### Crystals of space group Amm2, calculated density, volume per atom and net spin moment per atom

For 9 crystals of space group Amm2, density, volume per atom and net spin moment per atom were calculated with PBEsol using VASP 6.6.1. The results are tabulated below.

| crystal | density (g/cm³) | volume per atom (Å³) | net moment per atom (μB) |
|---|---|---|---|
| Ce4Se3O4 | 7.09 | 18.33 | 0.18 |
| Ti3Ag5 | 8.58 | 16.52 | 0.28 |
| Co2Ni2Pd3Pt | 12.25 | 12.70 | 0.82 |
| Fe3Ni5Pt4 | 13.87 | 12.38 | 1.16 |
| Fe2NiCu4Pt | 10.83 | 11.88 | 0.83 |
| MnAlBi2O6 | 8.45 | 11.71 | 0.40 |
| Al3Fe2Ni3 | 6.66 | 11.48 | 0.52 |
| Co4Si3Ge | 7.23 | 11.27 | 0.20 |
| MnFe2Co2Ni7 | 9.04 | 10.64 | 1.30 |

A higher density generally goes with a larger net spin moment per atom in this set. One exception is Ti3Ag5 compared with Al3Fe2Ni3: its density is higher (8.58 g/cm³ against 6.66 g/cm³), but its net spin moment per atom is smaller (0.28 μB against 0.52 μB). The net spin moment per atom ranges from 0.18 μB for Ce4Se3O4 to 1.30 μB for MnFe2Co2Ni7. The mean net spin moment per atom is 0.93 μB for the 5 crystals that contain nickel and 0.27 μB for the remainder.